## Mean nearest-neighbour distance, formation energy and density of states near the Fermi level of crystals of three elements

For 13 crystals of three elements, the table gives the mean nearest-neighbour distance, formation energy and density of states near the Fermi level, as calculated with RPBE in SIESTA 5.4.2. The mean atomic mass follows directly from the formula and was not calculated.

\begin{tabular}{lrrrr}
\hline
crystal & mean nearest-neighbour distance (Å) & formation energy (eV/atom) & mean atomic mass (u) & DOS within 0.2 eV of the Fermi level (states/eV per atom) \\
\hline
In3B5C (Amm2) & 1.976 & 0.4538 & 45.6 & 0.239 \\
AlInBi2 (Pmmm) & 3.118 & 0.1567 & 139.9 & 0.452 \\
InCuAg2 (P3m1) & 2.853 & 0.1134 & 98.5 & 0.269 \\
NiCu4Ag (Cm) & 2.589 & 0.1046 & 70.1 & 0.433 \\
Al2SbP (R-3m) & 2.654 & -0.1324 & 51.7 & 0.384 \\
NaLiHg (P-6m2) & 3.012 & -0.2289 & 76.8 & 0.491 \\
PdPtBr8 (Imm2) & 2.506 & -0.3352 & 94.1 & 1.044 \\
Al2PN (R-3m) & 2.252 & -0.4282 & 24.7 & 0.199 \\
ZrHfSi4 (F222) & 2.662 & -0.5030 & 63.7 & 0.318 \\
La3ScN (Pm-3m) & 2.834 & -0.5082 & 95.1 & 1.186 \\
TaMoN2 (P6\_3/mmc) & 2.214 & -0.7911 & 76.2 & 0.282 \\
LaIrSi3 (I4mm) & 2.569 & -0.8133 & 83.1 & 0.335 \\
TiMoN2 (P6\_3/mmc) & 2.170 & -0.9719 & 43.0 & 0.615 \\
\hline
\end{tabular}

Of all entries, AlInBi2 has the largest mean nearest-neighbour distance and In3B5C the smallest: 3.118 Å and 1.976 Å. Crystals with a larger mean nearest-neighbour distance mostly have a higher mean atomic mass as well. An exception: the mean nearest-neighbour distance of ZrHfSi4 is larger than that of PdPtBr8 (2.662 Å against 2.506 Å), but its mean atomic mass is lower (63.7 u against 94.1 u). A further counterexample is Al2SbP compared with TaMoN2. Its mean nearest-neighbour distance is larger (2.654 Å against 2.214 Å), and its mean atomic mass is nevertheless lower (51.7 u against 76.2 u). Similar mean nearest-neighbour distance, different mean atomic mass: Al2PN has 2.252 Å and 24.7 u, TaMoN2 has 2.214 Å and 76.2 u.